The table below lists the calculated band gap, effective hole mass and volume per atom of 8 crystals that contain oxygen, obtained with PBEsol in SIESTA 5.4.2.

```
crystal            band gap (eV)  hole mass (mₑ)  volume per atom (Å³)
GeO2 (P4_12_12)            2.973            2.49                  14.0
Sr2ZrTiO6 (P4/m)           2.304            1.22                  12.9
Y2AlGaO6 (P-6m2)           2.882            1.12                  12.1
Ag2WO4 (spinel)            1.490            2.10                  14.2
ZrO2 (Pca2_1)              3.777            1.89                  11.3
ScAl2InO6 (P-3m1)          2.790            1.51                  10.7
TaPb2BiO6 (I4/m)           1.415            0.47                  15.0
Tl3AsO3 (R3m)              1.240            1.16                  19.9
```

Looking down the table, the crystals with a larger volume per atom mostly show a smaller band gap. GeO2 does not fit this tendency: its volume per atom is larger than that of ScAl2InO6 (14.0 Å³ against 10.7 Å³), yet its band gap is larger (2.973 eV against 2.790 eV). Of all entries, Tl3AsO3 shows the largest volume per atom, 19.9 Å³, and ScAl2InO6 the smallest, 10.7 Å³.